Table of volume per atom, density and formation energy, crystals of space group I4/mmm

For 12 crystals of space group I4/mmm, the volume per atom, density and formation energy were calculated with PBEsol using VASP 6.6.1. The results are collected in the following table. The column for mean atomic mass requires no calculation of the kind described above. It is determined by the formula.

```
crystal,mean atomic mass (u),volume per atom (Å³),density (g/cm³),formation energy (eV/atom)
Ba3Zr2Te7,124,36.3,5.673,-1.20
ZnCdSn6Te8,119,29.5,6.721,-0.25
CaIn,77,27.3,4.710,-0.51
CoNi2Sn6,99,19.5,8.395,-0.21
Ta2Mo3,130,16.1,13.369,-0.19
AgMo4,98,15.8,10.365,0.33
Ag5AuPt6,159,15.7,16.753,-0.01
TiNi,53,13.0,6.788,-0.38
Cu8Pt,78,11.8,10.992,-0.06
Ni2Cu3,62,10.9,9.394,0.02
Mg4MnO5,23,9.6,4.018,-2.49
Be12Ni,13,8.1,2.628,0.00
```

Of the crystals in the table, Ba3Zr2Te7 has the largest volume per atom (36.3 Å³) and Be12Ni the smallest (8.1 Å³). Crystals with a larger volume per atom tend to have a higher mean atomic mass as well. Comparing CaIn with Ag5AuPt6 gives a counterexample. The volume per atom is larger for CaIn (27.3 Å³ against 15.7 Å³), while the mean atomic mass is lower (77 u against 159 u). The comparison of ZnCdSn6Te8 with Ta2Mo3 gives one more exception. ZnCdSn6Te8 has the larger volume per atom (29.5 Å³, against 16.1 Å³ for Ta2Mo3), while its mean atomic mass of 119 u is nonetheless lower than the 130 u found for Ta2Mo3. AgMo4 and Ag5AuPt6 have nearly the same volume per atom (15.8 Å³ and 15.7 Å³) but clearly different values of the mean atomic mass (98 u and 159 u).